Below are 14 crystals of two elements. The columns give their band gaps. These values come from revPBE+D3(BJ) calculations in GPAW. A separate relaxation with PBE gave the crystal structures. The mean atomic mass is a property of the formula. The calculations do not produce it.

| crystal | mean atomic mass (u) | band gap (eV) |
|---|---|---|
| GaN (wurtzite) | 42 | 1.84 |
| Cu2O (Pn-3m) | 48 | 0.49 |
| Ag2O (Pn-3m) | 77 | 0.00 |
| GaSb (zinc blende) | 96 | 0.00 |
| GaP (zinc blende) | 50 | 1.70 |
| AlAs (zinc blende) | 51 | 1.55 |
| ZnS (P6_3mc) | 49 | 2.14 |
| Na2O (Pn-3m) | 21 | 0.75 |
| BSb (zinc blende) | 66 | 0.83 |
| InSb (zinc blende) | 118 | 0.00 |
| BeS (wurtzite) | 21 | 4.96 |
| In2O (Pn-3m) | 82 | 0.00 |
| GaCu3 (P6_3/mmc) | 65 | 0.00 |
| BeSe (wurtzite) | 44 | 4.19 |

Crystals with a larger band gap mostly have a lower mean atomic mass. This is a tendency, not a strict rule. Compare ZnS with Na2O. The band gap is larger for ZnS, at 2.14 eV against 0.75 eV. The mean atomic mass of ZnS, 49 u, is nevertheless higher than that of Na2O, 21 u. Split the table by whether the crystals contain oxygen. The 4 that do have a mean band gap of 0.31 eV. The rest have 1.72 eV.

revPBE+D3(BJ) usually gives band gaps below the measured values.